The maximum gap near the Fermi level and maximum atomic spin moment of 10 point defects in crystals that contain oxygen have been calculated with HSE06, using VASP 6.6.1. The results are collected in the following table. All calculations were performed on structures previously relaxed with LDA.

| crystal | crystal structure | defect | max. gap near the Fermi level (eV) | max. spin moment of an atom (μB) |
|---|---|---|---|---|
| Ba3ZrHf2O9 | P4/mmm | Ga-doped, cell of 30 atoms | 4.657 | 0.1 |
| La2Si3O9 | P6_3/m | Ga-doped, cell of 28 atoms | 5.691 | 0.2 |
| TiSi2O6 | C222 | 25% Sb | 2.643 | 0.2 |
| LiGaO2 | R-3m | Li-on-Ga antisite, cell of 28 atoms | 5.377 | 0.3 |
| SbPO5 | C2/c | F-doped, cell of 28 atoms | 2.727 | 0.3 |
| Si3SnO8 | Cmmm | B-doped, cell of 24 atoms | 4.112 | 0.3 |
| Mg7ZnO8 | Cmmm | N-doped, cell of 32 atoms | 3.692 | 0.4 |
| Mg3Zn2CdO6 | P3m1 | 4.17% N | 0.846 | 0.5 |
| Ba2CaMoO6 | I4/m | 16.7% F | 1.976 | 0.8 |
| TiSiO4 | Cmmm | Si vacancy, cell of 23 atoms | 1.725 | 0.9 |

Crystals with a larger maximum atomic spin moment tend to have a smaller maximum gap near the Fermi level. An exception is found in the Li-on-Ga antisite in LiGaO2 and TiSi2O6 with 25% Sb: the maximum atomic spin moment of the Li-on-Ga antisite in LiGaO2 is larger (0.3 μB against 0.2 μB), yet its maximum gap near the Fermi level is larger (5.377 eV against 2.643 eV). For Ga-doped La2Si3O9 a maximum gap near the Fermi level of 5.691 eV was obtained, the largest in the set, and for Mg3Zn2CdO6 with 4.17% N one of 0.846 eV, the smallest.